## Computed density, band gap, mean nearest-neighbour distance and maximum zone-centre phonon frequency without LO shift of selected crystals of space group F-43m that contain tin

We calculated the density, band gap, mean nearest-neighbour distance and maximum zone-centre phonon frequency without LO shift of 9 crystals of space group F-43m that contain tin with PBE, using VASP. The results are collected in the table.

```
crystal,density (g/cm³),band gap (eV),mean nearest-neighbour distance (Å),"max. phonon at Γ, no LO shift (cm⁻¹)"
CsRbSnCl6,3.08,2.607,2.76,282
LaTiAlSnO6,6.11,2.005,2.08,777
Cd4SiSnO8,6.42,0.429,1.97,721
Ni2AgSn,9.44,0.000,2.70,184
NiCu2Sn,9.04,0.000,2.63,195
BaHfTiSnO6,7.08,2.306,2.18,780
Ni2CuSn,9.19,0.000,2.60,212
Sc2AgSn,6.00,0.000,3.05,175
CsRbSnI6,4.26,0.206,3.20,151
```

The highest maximum zone-centre phonon frequency without LO shift in the table belongs to BaHfTiSnO6, at 780 cm⁻¹. The lowest belongs to CsRbSnI6, at 151 cm⁻¹. On the whole, a higher maximum zone-centre phonon frequency without LO shift goes together with a smaller mean nearest-neighbour distance in this table.

The tendency does not hold for CsRbSnCl6 and NiCu2Sn. With 282 cm⁻¹ against 195 cm⁻¹, CsRbSnCl6 has the higher maximum zone-centre phonon frequency without LO shift, but with 2.76 Å against 2.63 Å, its mean nearest-neighbour distance is larger. Averaged over the 3 crystals that contain oxygen, the maximum zone-centre phonon frequency without LO shift is 759 cm⁻¹. The remaining crystals give a mean of 200 cm⁻¹.